Calculated band gap and effective electron mass of crystals that contain zinc

The table lists the band gap and effective electron mass of 10 crystals that contain zinc. The values were calculated with PBE in CP2K. All structures were first relaxed with PBEsol. The values were then calculated on these structures. The mean atomic mass comes from the formula alone, not from the calculations.

| crystal | structure | mean atomic mass (u) | band gap (eV) | electron mass (mₑ) |
|---|---|---|---|---|
| ZnCO3 | R-3c | 25.08 | 3.69 | 0.7 |
| Zn3SnO4 | Cm | 47.36 | 0.77 | 0.6 |
| CsZnBr3 | P6_3/mmc | 87.60 | 3.32 | 0.3 |
| Mg3ZnO4 | P3m1 | 25.29 | 2.12 | 0.3 |
| MgZnO2 | Pmc2_1 | 30.42 | 2.02 | 0.3 |
| Zn2Al3InSe8 | C2 | 68.45 | 1.80 | 0.2 |
| Zn5HgS6 | P3m1 | 59.99 | 1.00 | 0.2 |
| MgZnCd2O4 | Pm | 47.31 | 0.54 | 0.1 |
| ZnCd3S4 | Pm | 66.36 | 1.24 | 0.1 |
| Zn2TeSe | P2 | 84.33 | 0.49 | 0.1 |

Of the crystals in the table, ZnCO3 has the largest band gap, at 3.69 eV. Zn2TeSe has the smallest, at 0.49 eV. The table shows a tendency. The larger the effective electron mass, the larger the band gap, in most cases. Zn3SnO4 goes against this tendency when set beside Zn2Al3InSe8. Its effective electron mass is larger (0.6 mₑ against 0.2 mₑ). Its band gap is smaller (0.77 eV against 1.80 eV). PBE usually gives band gaps that are smaller than those found by measurement.